# The minimum optical phonon frequency and shear modulus of crystals of space group P4/mmm as calculated

Below are 10 crystals of space group P4/mmm with their minimum optical phonon frequency and shear modulus. All values are calculated, with MACE-MPA-0 in MACE 0.3.16.

```
crystal    min. optical phonon at Γ (cm⁻¹)  shear modulus (GPa)
ScPtSn2                                −28                 20.6
ZrTiCu2                                 95                 27.5
Nb2FeRu                                101                 42.5
ZrSiN2                                −519                 48.9
HfTaGe2                                 31                 49.9
TiNiSi2                                156                 65.4
Co2AgMo                                −33                 70.5
TiAlPt2                                 72                 76.7
BaTiAl2O6                             −313                 81.1
Mn2CoNi                                177                 82.8
```

Knowing the shear modulus of a crystal in this table tells little about its minimum optical phonon frequency. Where the table gives a phonon frequency below zero, the frequency is in fact imaginary. I take this to mean that the structure is not stable in this form.